Calculated values of the maximum atomic spin moments are given below for 13 crystals that contain barium. They were obtained with HSE06, using the unnamed plane-wave code. Relaxation of the crystal structures had been carried out with PBEsol before the present calculations were made. Unlike the other quantities, the mean atomic mass follows from the formula and is not a calculated result.

<table>
<tr><th>crystal</th><th>structure</th><th>max. spin moment of an atom (μB)</th><th>mean atomic mass (u)</th></tr>
<tr><td>BaMn2Pb2</td><td>I4/mmm</td><td>4.4</td><td>132</td></tr>
<tr><td>BaMn2Sn2</td><td>I4/mmm</td><td>4.3</td><td>97</td></tr>
<tr><td>Ba2CoCu2Se2O2</td><td>I4/mmm</td><td>2.6</td><td>72</td></tr>
<tr><td>Ba2Mn3As2O2</td><td>I-4m2</td><td>4.0</td><td>69</td></tr>
<tr><td>Ba3ZrOsO7</td><td>I4mm</td><td>1.0</td><td>67</td></tr>
<tr><td>Ba2CoCu2SeSO2</td><td>Cmmm</td><td>2.6</td><td>67</td></tr>
<tr><td>Ba2RuSnO6</td><td>Fm-3m</td><td>1.1</td><td>59</td></tr>
<tr><td>Ba2TiRuO6</td><td>Fm-3m</td><td>1.2</td><td>52</td></tr>
<tr><td>BaLaFe2O6</td><td>R32</td><td>3.7</td><td>48</td></tr>
<tr><td>Ba2VMnO6</td><td>P4/mmm</td><td>3.1</td><td>48</td></tr>
<tr><td>Ba2TiFeO6</td><td>P4/mmm</td><td>3.5</td><td>47</td></tr>
<tr><td>BaMnF6</td><td>R-3m</td><td>2.7</td><td>38</td></tr>
<tr><td>BaSrMn2F12</td><td>R-3m</td><td>2.7</td><td>35</td></tr>
</table>

The largest maximum atomic spin moment in the table is found for BaMn2Pb2 (4.4 μB), and the smallest maximum atomic spin moment for Ba3ZrOsO7 (1.0 μB). Within this set of crystals, the maximum atomic spin moment shows no evident dependence on the mean atomic mass. The 6 crystals that contain manganese have a mean maximum atomic spin moment of 3.5 μB, while the mean for the remaining crystals is 2.2 μB.